Using SevenNet and SevenNet-l3i5, we obtained the density and mean nearest-neighbour distance of 12 crystals of space group Pm, listed in the table that follows.

```
crystal	density (g/cm³)	mean nearest-neighbour distance (Å)
HfTi3O8	3.46	1.88
ZnAl6SnN8	4.16	1.91
Si4GeSnC2	4.11	1.95
Mg3Zn4CdO8	4.63	2.00
Ni4Si3Ge	6.50	2.30
Pt4Si3Ge	12.26	2.45
AlInAsP	4.13	2.46
Co3NiCu4	9.00	2.48
Pd4Si3Ge	7.78	2.48
Co2PtIr2Ru	16.23	2.59
In6SbAs3P2	5.13	2.65
InAg	8.57	2.95
```

- At the top end of the density values sits Co2PtIr2Ru with 16.23 g/cm³. At the bottom end is HfTi3O8 with 3.46 g/cm³.
- As a rule, though not a strict one, the mean nearest-neighbour distance increases along with the density.
- Compare Pt4Si3Ge and In6SbAs3P2. Pt4Si3Ge has the higher density, 12.26 g/cm³ against 5.13 g/cm³, yet the mean nearest-neighbour distance of Pt4Si3Ge, at 2.45 Å, is smaller than the 2.65 Å of In6SbAs3P2.
- The density grows steadily along Ni4Si3Ge 6.50 g/cm³, Pd4Si3Ge 7.78 g/cm³, Pt4Si3Ge 12.26 g/cm³, as one element is replaced by the next one down its group.
- Although their density is nearly identical, 4.11 g/cm³ for Si4GeSnC2 and 4.13 g/cm³ for AlInAsP, the two differ clearly in mean nearest-neighbour distance, with 1.95 Å and 2.46 Å.